Calculated values of the mean nearest-neighbour distance and density follow for 11 crystals that contain niobium. The method is PBEsol, and the program is VASP. The mean atomic mass comes from the formula alone, not from the calculations.

```
crystal              mean nearest-neighbour distance (Å)  density (g/cm³)  mean atomic mass (u)
SrLi2Nb2O7 (I4/mmm)                               2.0265             4.73                 33.28
Zr2HfNbO8 (C222)                                  2.0436             5.84                 48.49
TaNbAg2O6 (R3)                                    2.0225             8.13                 58.56
TaNb3S8 (P2/m)                                    2.4193             5.23                 59.68
TaNbVC3 (I4mm)                                    2.1252             9.62                 60.14
TaNb2N3 (P-62m)                                   2.1930            10.69                 68.13
Li2TaNbSe6 (R3)                                   2.5108             5.89                 76.16
NbTeO (Pmn2_1)                                    2.2881             7.43                 78.83
Ti2NbMo3 (Cmmm)                                   2.6692             8.40                 79.42
TiNbRu4 (F-43m)                                   2.6545            10.05                 90.84
Ta4Nb (I4/m)                                      2.8211            15.37                163.34
```

Crystals with a larger mean nearest-neighbour distance mostly have a higher mean atomic mass as well. An exception: TaNb3S8, with a larger mean nearest-neighbour distance than TaNb2N3 (2.4193 Å against 2.1930 Å), has a mean atomic mass of 59.68 u, which is lower than the 68.13 u of TaNb2N3. The largest mean nearest-neighbour distance belongs to Ta4Nb (2.8211 Å), the smallest mean nearest-neighbour distance to TaNbAg2O6 (2.0225 Å).